A table of net spin moment per atom and volume per atom for crystals of space group Fmmm that contain cobalt

We calculated the net spin moment per atom and volume per atom for 9 crystals of space group Fmmm that contain cobalt, using PBEsol in VASP, and collected the results in the table that follows. Unlike the other columns, the mean atomic mass follows from the formula alone.

```
crystal        net moment per atom (μB)  mean atomic mass (u)  volume per atom (Å³)
Rb2Co3S4                           0.33                  52.9                21.209
Ti2Nb2Co3Ru                        0.50                  69.9                13.829
CoRu2                              0.84                  87.0                12.882
Mn4Al8Co2CuAu                      0.53                  50.9                12.706
AlCoCu                             0.37                  49.8                12.390
Co3Rh2                             1.19                  76.5                12.125
Fe5Co2                             2.22                  56.7                10.941
Fe4Co                              2.19                  56.5                10.903
Fe3Co2                             2.11                  57.1                10.856
```

Of all the crystals here, the net spin moment per atom is largest for Fe5Co2 (2.22 μB) and smallest for Rb2Co3S4 (0.33 μB). On the whole, the larger the volume per atom, the smaller the net spin moment per atom, as a rule rather than without fail. The tendency does not hold for every pair. CoRu2 has the larger volume per atom (12.882 Å³ against 12.390 Å³ for AlCoCu), yet its net spin moment per atom of 0.84 μB is larger than that of AlCoCu, at 0.37 μB. We see the same kind of exception again with Fe5Co2 and Fe3Co2. Here Fe5Co2 has the larger volume per atom, 10.941 Å³ against 10.856 Å³ for Fe3Co2, so you might expect its net spin moment per atom to follow, but the net spin moment per atom of Fe5Co2 is larger, at 2.22 μB compared with 2.11 μB. Averaged over the 3 crystals that contain iron, the net spin moment per atom is 2.17 μB. For the remaining ones it is 0.63 μB.